Calculations with HSE06 in the unnamed plane-wave code give the density, maximum atomic spin moment, formation energy and Young's modulus listed below for 12 crystals that contain manganese.

\begin{tabular}{lrrrr}
\hline
crystal & density (g/cm³) & max. spin moment of an atom (μB) & formation energy (eV/atom) & Young's modulus (GPa) \\
\hline
BaMnF6 (Fm-3m) & 3.01 & 2.7 & -3.12 & 42 \\
SrMnF6 (Fm-3m) & 2.85 & 2.6 & -3.11 & 54 \\
CaMnF6 (Fm-3m) & 2.60 & 2.6 & -3.10 & 67 \\
MgMnF6 (Fm-3m) & 2.97 & 2.6 & -2.92 & 110 \\
MnZnF6 (Fm-3m) & 3.49 & 2.6 & -2.45 & 95 \\
Sr2MnO3 (Immm) & 5.23 & 3.3 & -2.42 & 156 \\
SrMnWO6 (P312) & 5.87 & 2.8 & -2.30 & 132 \\
Sr4MnCuO6 (C2/m) & 5.20 & 3.3 & -2.30 & 122 \\
SrMnTeO6 (P312) & 5.04 & 2.7 & -1.83 & 141 \\
SrMnSO6 (P312) & 4.31 & 2.7 & -1.74 & 174 \\
MnCoRhGe (F-43m) & 9.15 & 4.0 & -0.57 & 198 \\
MnCd2Re5Ge4 (Cmmm) & 11.60 & 4.1 & 0.32 & 217 \\
\hline
\end{tabular}

Among these crystals, the Young's modulus of MnCd2Re5Ge4 is the highest, at 217 GPa. That of BaMnF6 is the lowest, at 42 GPa. On the whole, a higher Young's modulus goes together with a higher formation energy in this table. An exception is found in Sr2MnO3 and SrMnWO6: although the Young's modulus of Sr2MnO3 is higher (156 GPa against 132 GPa), its formation energy is lower than that of SrMnWO6 (−2.42 eV/atom against −2.30 eV/atom). For the 5 crystals that contain fluorine, the Young's modulus averages 74 GPa. The other crystals average 163 GPa.